Crystals of space group P-6m2 compared by volume per atom, density and formation energy

For 9 crystals of space group P-6m2, the volume per atom, density and formation energy below were calculated with MACE-MPA-0 in MACE. Mean atomic masses are taken from the formula and were not calculated.

| crystal | mean atomic mass (u) | volume per atom (Å³) | density (g/cm³) | formation energy (eV/atom) |
|---|---|---|---|---|
| K3BrCl2 | 45 | 34.6 | 2.14 | −1.96 |
| Ba6TeCN2 | 99 | 32.0 | 5.15 | −0.19 |
| GaIn2BTe6 | 108 | 30.4 | 5.87 | 0.13 |
| Na6SiSe | 31 | 26.6 | 1.91 | −0.30 |
| InAg6Sn | 110 | 19.3 | 9.49 | −0.04 |
| In2Cu3Au | 103 | 17.0 | 10.02 | 0.08 |
| ZnCd3O4 | 58 | 15.2 | 6.39 | −1.18 |
| Co3Cu | 60 | 11.2 | 8.91 | 0.06 |
| WMo2N3 | 70 | 9.9 | 11.62 | −0.34 |

Density and volume per atom mostly move in opposite directions here. One exception: Ba6TeCN2 has a higher density than Na6SiSe (5.15 g/cm³ against 1.91 g/cm³), while its volume per atom is larger (32.0 Å³ against 26.6 Å³). Despite a larger volume per atom, Ba6TeCN2 has the higher density. Its atoms weigh 99 u on average against 31 u for Na6SiSe, and since density is mean atomic mass over volume per atom, the heavier atoms explain the result. The density ranges from 1.91 g/cm³ for Na6SiSe to 11.62 g/cm³ for WMo2N3.